Values of lattice parameter c, density, elastic constant C13 and formation energy for 6 crystals of space group P312 that contain nitrogen are given below. They were calculated with UPET at the PET-OMAD-S level.

\begin{tabular}{lrrrr}
\hline
crystal & c (Å) & density (g/cm³) & C13 (GPa) & formation energy (eV/atom) \\
\hline
V6BiN2 & 4.518 & 7.5 & 146.75 & -0.25 \\
V6SbN2 & 4.472 & 6.4 & 151.74 & -0.37 \\
V6PN2 & 4.534 & 5.9 & 170.78 & -0.81 \\
V6AsN2 & 4.497 & 6.3 & 180.67 & -0.63 \\
Ta6CN2 & 4.906 & 15.7 & 188.61 & -0.96 \\
ZrHfMo4N6 & 5.744 & 9.8 & 201.74 & -0.92 \\
\hline
\end{tabular}

- For ZrHfMo4N6 the elastic constant C13 is 201.74 GPa, the highest value here. For V6BiN2 it is 146.75 GPa, the lowest value.
- The elastic constant C13 and the formation energy tend to move in opposite directions in this table.
- The tendency does not hold for V6AsN2 and V6PN2. Here V6AsN2 has the higher elastic constant C13, 180.67 GPa against 170.78 GPa, but a higher formation energy, -0.63 eV/atom against -0.81 eV/atom.
- Consider V6PN2 170.78 GPa, V6AsN2 180.67 GPa, V6SbN2 151.74 GPa, V6BiN2 146.75 GPa. Only one element differs, moving down a group, but the elastic constant C13 goes up and down.